Calculated here with PBE in the unnamed plane-wave code: volume per atom and density of 9 crystals of space group P4/mbm, one row per crystal. The column for mean atomic mass is fixed by each formula and was not calculated.

```
crystal,volume per atom (Å³),density (g/cm³),mean atomic mass (u)
Si2B3,10.3,2.868,17.7
CaLiF3,11.1,3.112,20.8
Nb3Si2O,14.4,6.750,58.5
Al2P3,15.6,3.127,29.4
KBeCl3,20.6,2.494,30.9
As,22.1,5.638,74.9
Sn2As3,23.3,6.579,92.4
Na3Cl2,25.6,1.818,28.0
Ba3O2,30.6,4.813,88.8
```

There is a general tendency for a larger volume per atom to come with a higher mean atomic mass. An exception is Na3Cl2 against Nb3Si2O. Its volume per atom is larger (25.6 Å³ against 14.4 Å³), yet its mean atomic mass is lower (28.0 u against 58.5 u). Of all entries, Ba3O2 comes out with the largest volume per atom (30.6 Å³) and Si2B3 with the smallest volume per atom (10.3 Å³).

Densities here are likely slightly too low, since PBE usually gives volumes slightly larger than measured.